Computed longitudinal speed of sound, elastic constant C44 and density of selected crystals of space group Fm-3m

Using PET-MAD-S 1.6 in UPET 0.3.1, I worked out the longitudinal speed of sound, elastic constant C44 and density for 11 crystals of space group Fm-3m, and these calculated values make up the table below.

```
crystal     longitudinal speed of sound (km/s)  C44 (GPa)  density (g/cm³)
Ba2CaMoO6                                 5.98       53.0              5.7
Cs2LaAgCl6                                3.14        7.2              3.6
LuYCl6                                    4.69        7.7              2.8
InAg7                                     3.33       39.3             10.1
Cs2NaLaCl6                                3.22        7.7              3.2
Cs2NaScCl6                                3.69       12.9              3.1
Ca3Al                                     4.94       25.1              2.0
Ba2LaTaO6                                 5.25       32.3              7.0
Cs2NaYCl6                                 3.45       10.4              3.2
Rb2WCl6                                   2.40        9.2              3.9
Cs2HfI6                                   1.89        7.0              5.0
```

The longitudinal speed of sound is highest for Ba2CaMoO6, at 5.98 km/s, and lowest for Cs2HfI6, at 1.89 km/s. There is a general tendency for the elastic constant C44 to be higher where the longitudinal speed of sound is higher. LuYCl6 goes against this. Its longitudinal speed of sound is higher than that of InAg7 (4.69 km/s against 3.33 km/s), yet its elastic constant C44 is lower (7.7 GPa against 39.3 GPa). If the table is split into the 5 crystals that contain caesium and the remainder, the mean longitudinal speed of sound is 3.08 km/s for the first group and 4.43 km/s for the second. In the series Cs2NaScCl6 3.69 km/s, Cs2NaYCl6 3.45 km/s, Cs2NaLaCl6 3.22 km/s, only one element changes, moving down its group, and the longitudinal speed of sound falls at each step.